## Densities of states near the Fermi level for crystals that contain zirconium

Set: 6 crystals that contain zirconium. Quantities: densities of states near the Fermi level. Source: PBE calculations in GPAW. The crystal structures were relaxed beforehand with PBEsol. The column of mean atomic mass needs no calculation. The formula fixes it.

```
crystal           DOS within 0.2 eV of the Fermi level (states/eV per atom)  mean atomic mass (u)
ZrTi3N4 (Pm-3m)                                                        0.42                    36
ZrTiSi2 (Pmc2_1)                                                       0.29                    49
ZrTeS5 (Amm2)                                                          0.45                    54
ZrTiSiGe (Pm)                                                          0.28                    60
ZrSiSe4 (P-4m2)                                                        0.18                    73
ZrHf3Si2Ge2 (Pm)                                                       0.26                   104
```

The density of states near the Fermi level spans from 0.18 states/eV per atom for ZrSiSe4 to 0.45 states/eV per atom for ZrTeS5. In most cases, where the density of states near the Fermi level is higher, the mean atomic mass is lower. ZrTeS5 goes against this. Its density of states near the Fermi level is higher than that of ZrTi3N4 (0.45 states/eV per atom against 0.42 states/eV per atom). Yet its mean atomic mass is higher (54 u against 36 u).